**Calculated net spin moment per atom and degree of spin polarisation near the Fermi level across crystals that contain nitrogen**

Here are 12 crystals that contain nitrogen with their net spin moment per atom and degree of spin polarisation near the Fermi level. None of these numbers were measured. They come from PBE calculations run in SIESTA. These calculations start from structures that were already relaxed with PBEsol. Unlike the other values, the mean atomic mass is fixed by the formula alone.

| crystal | structure | net moment per atom (μB) | degree of spin polarisation (%) | mean atomic mass (u) |
|---|---|---|---|---|
| Hf4CrCN4 | R3m | 0.212 | 11 | 83.4 |
| Ta2CrN3 | P-6 | 0.204 | 71 | 76.0 |
| VWN2 | P3m1 | 0.157 | 49 | 65.7 |
| LaVBN | P4/nmm | 0.124 | 38 | 53.7 |
| Zr2VCN2 | I4mm | 0.200 | 48 | 45.6 |
| ZrCrN2 | P-3m1 | 0.589 | 47 | 42.8 |
| Cr2MoN3 | P-3m1 | 0.883 | 53 | 40.3 |
| Ti4Cr2CN | P-3m1 | 0.514 | 0 | 40.2 |
| VFe2N3 | P3m1 | 0.129 | 29 | 34.1 |
| TiCrN2 | P4/mmm | 0.621 | 11 | 32.0 |
| TiVCN | P3m1 | 0.171 | 17 | 31.2 |
| VNF | Cmmm | 0.333 | 99 | 28.0 |

Cr2MoN3 has the largest net spin moment per atom in the table, at 0.883 μB. LaVBN has the smallest, at 0.124 μB. In this set, the mean atomic mass does not track the net spin moment per atom. The two seem unrelated.